Worked example: band gaps for crystals that contain zinc

This exercise uses calculated data for 9 crystals that contain zinc. The table gives band gaps, obtained with r2SCAN in GPAW 26.7.0. The crystal structures were relaxed beforehand with rev-vdW-DF2. The calculations do not produce the mean atomic mass. That value is fixed by the composition of each crystal.

```
crystal   structure  mean atomic mass (u)  band gap (eV)
ZnGeS2         P4mm                 50.53            0.0
ZnSnS2         P4mm                 62.05            0.0
ZnSnS2        P-6m2                 62.05            0.6
ZnCdSeS       P-6m2                 72.21            0.5
ZnPbS2         P3m1                 84.17            1.0
ZnPbSeS       P-6m2                 95.90            0.9
Zn2SnTe3       P3m1                105.38            0.6
Zn2PbTe3       P3m1                120.13            0.9
ZnPbTe2        P3m1                131.94            0.7
```

- The mean band gap depends on the group. It is 0.9 eV for the 4 crystals that contain lead. It is 0.3 eV for those that do not.
- The mean atomic mass and the band gap go roughly hand in hand here. A higher mean atomic mass generally comes with a larger band gap.
- An exception to the trend: ZnPbTe2 has a higher mean atomic mass than ZnPbS2 (131.94 u against 84.17 u), but a smaller band gap (0.7 eV against 1.0 eV).